## The effective hole mass and effective electron mass of crystals that contain carbon as calculated

Using VASP with revTPSS, the effective hole mass and effective electron mass were calculated for 6 crystals that contain carbon, and the table below presents them side by side. Mean atomic mass is included for comparison, but it comes from the formula and not from the calculations.

| crystal | structure | mean atomic mass (u) | hole mass (mₑ) | electron mass (mₑ) |
|---|---|---|---|---|
| Si3CO8 | C2/m | 18.7 | 1.441 | 0.6 |
| Ga2CS | P3m1 | 45.9 | 0.322 | 0.4 |
| SiC | R3m | 20.0 | 0.610 | 0.3 |
| SiC | zinc blende | 20.0 | 0.488 | 0.3 |
| Mg6SiTe2C | Fm-3m | 44.1 | 0.244 | 0.3 |
| Si2SnC3 | P3m1 | 35.2 | 0.488 | 0.3 |

The table suggests that the effective hole mass runs against the mean atomic mass, so that a higher mean atomic mass generally goes along with a smaller effective hole mass. A counterexample is provided by Ga2CS, whose mean atomic mass of 45.9 u is higher than the 44.1 u of Mg6SiTe2C, while its effective hole mass (0.322 mₑ) is nevertheless larger than the 0.244 mₑ of Mg6SiTe2C.